Calculated effective electron mass, band gap and mean nearest-neighbour distance of crystals of three elements

To get a feel for how such data can be read, we start from a table of 7 crystals of three elements. Their effective electron mass, band gap and mean nearest-neighbour distance were calculated with optB86b-vdW+U in VASP. We should keep in mind that the mean atomic mass is fixed by the formula and is therefore not a calculated result.

| crystal | electron mass (mₑ) | mean atomic mass (u) | band gap (eV) | mean nearest-neighbour distance (Å) |
|---|---|---|---|---|
| Cd2SeS (R3m) | 0.072 | 84.0 | 0.56 | 2.577 |
| Mg2SeS (R3m) | 0.227 | 39.9 | 2.70 | 2.485 |
| Zn2SeS (R3m) | 0.162 | 60.4 | 1.91 | 2.340 |
| MgZnO2 (P-3m1) | 0.332 | 30.4 | 3.22 | 2.091 |
| SiPb6O8 (F-43m) | 0.431 | 93.3 | 2.11 | 2.021 |
| SiSn6O8 (F-43m) | 0.456 | 57.9 | 1.41 | 1.957 |
| SiGe6O8 (F-43m) | 0.560 | 39.5 | 2.38 | 1.850 |

Of all the crystals listed, MgZnO2 has the largest band gap (3.22 eV) and Cd2SeS the smallest (0.56 eV). In most cases, the crystal with the higher mean atomic mass of a pair is also the one whose band gap is smaller, so one property tends to fall as the other rises. Not every pair follows the trend, however. SiPb6O8 has a higher mean atomic mass than SiSn6O8, with 93.3 u compared with 57.9 u, but its band gap of 2.11 eV is larger than the 1.41 eV of SiSn6O8. The series SiGe6O8 2.38 eV, SiSn6O8 1.41 eV, SiPb6O8 2.11 eV replaces one element by the next one down its group, but the band gap does not change in one direction throughout.